Using Quantum ESPRESSO with PBE, we calculated the formation energy, density, Fermi velocity and mean nearest-neighbour distance of 7 crystals of space group R-3m, and the results are collected in the table.

```
crystal  formation energy (eV/atom)  density (g/cm³)  mean Fermi velocity (×10⁵ m/s)  mean nearest-neighbour distance (Å)
NbW                           0.413            13.11                            4.80                               2.8155
TiW                           0.256            11.58                            3.72                               2.8535
TaSiC2                        0.114             9.78                            6.56                               2.1061
Co3Rh                         0.068             9.71                            3.04                               2.5027
InHg                         -0.011             9.62                           12.04                               3.1466
ZnPb                          0.180             9.06                           12.68                               3.0287
NbAlC2                       -0.081             5.66                            6.72                               2.1875
```

NbW has the highest density in the table, at 13.11 g/cm³, and NbAlC2 the lowest, at 5.66 g/cm³. Across the table, formation energy mostly increases along with density, so a higher density tends to mean a higher formation energy. Co3Rh and ZnPb run against this tendency: Co3Rh has the higher density of the two (9.71 g/cm³ against 9.06 g/cm³), yet its formation energy is lower (0.068 eV/atom against 0.180 eV/atom).